Distance to the site's neighbours and maximum gap near the Fermi level, point defects in crystals that contain oxygen

The table lists distance to the site's neighbours and maximum gap near the Fermi level for 11 point defects in crystals that contain oxygen, calculated with LDA in CP2K 2026.2.

```
crystal     crystal structure                      defect  mean distance to neighbours (Å)  max. gap near the Fermi level (eV)
MgSiO3                   Imm2                    16.7% Al                           1.8665                               4.644
SnSe2O6                  Pa-3  Ge-doped, cell of 36 atoms                           1.8735                               3.356
AlBiO3                    R3c  In-doped, cell of 40 atoms                           2.1018                               2.522
AlGaO3                     Cm                      25% Sn                           2.1353                               2.310
Si3GeO8                  Cmmm                    16.7% Sb                           2.0351                               2.023
GeO2                   rutile                    6.25% Se                           1.9851                               1.946
BiIO                   P4/nmm  Cd-doped, cell of 24 atoms                           2.3390                               1.649
ZnO               zinc blende                    6.25% Pb                           2.2793                               1.259
Mg2Zn2CdO5                 Cm                     16.7% Y                           2.1161                               1.035
CaZn3O4                   R3m                     6.25% F                           2.1572                               0.977
Bi2S2O                      –              12.5% P, sheet                           2.5475                               0.598
```

MgSiO3 with 16.7% Al has the largest maximum gap near the Fermi level at 4.644 eV. Bi2S2O with 12.5% P has the smallest maximum gap near the Fermi level at 0.598 eV. Crystals with a larger distance to the site's neighbours mostly have a smaller maximum gap near the Fermi level, with some exceptions. In-doped AlBiO3 and GeO2 with 6.25% Se go against this: In-doped AlBiO3 has the larger distance to the site's neighbours (2.1018 Å against 1.9851 Å) but the larger maximum gap near the Fermi level (2.522 eV against 1.946 eV). The 3 crystals that contain zinc have a mean maximum gap near the Fermi level of 1.090 eV, the rest 2.381 eV.